This table holds mean nearest-neighbour distance and shear modulus for 11 crystals that contain sulfur. The values come from rev-vdW-DF2 calculations run in CP2K.

| crystal | structure | mean nearest-neighbour distance (Å) | shear modulus (GPa) |
|---|---|---|---|
| LiGaS2 | I-42d | 2.337 | 21.5 |
| Zn3CdS4 | P-43m | 2.386 | 21.9 |
| NbMoS4 | Cm | 2.440 | 36.2 |
| TaMoS4 | P-6m2 | 2.442 | 35.3 |
| MoSeS | P-3m1 | 2.471 | 35.2 |
| TaPtSnS6 | P3m1 | 2.494 | 29.6 |
| Hf3Se5S | P31m | 2.613 | 26.1 |
| Sb2S3 | R-3m | 2.755 | 26.6 |
| Se3S | Im-3m | 2.782 | 18.3 |
| CaYSbS | P4/mmm | 2.982 | 39.5 |
| PbS | NiAs type | 3.041 | 24.9 |

Knowing the shear modulus of a crystal in this table tells little about its mean nearest-neighbour distance. A mean shear modulus of 35.6 GPa holds for the 3 crystals that contain molybdenum, compared with 26.1 GPa for the others.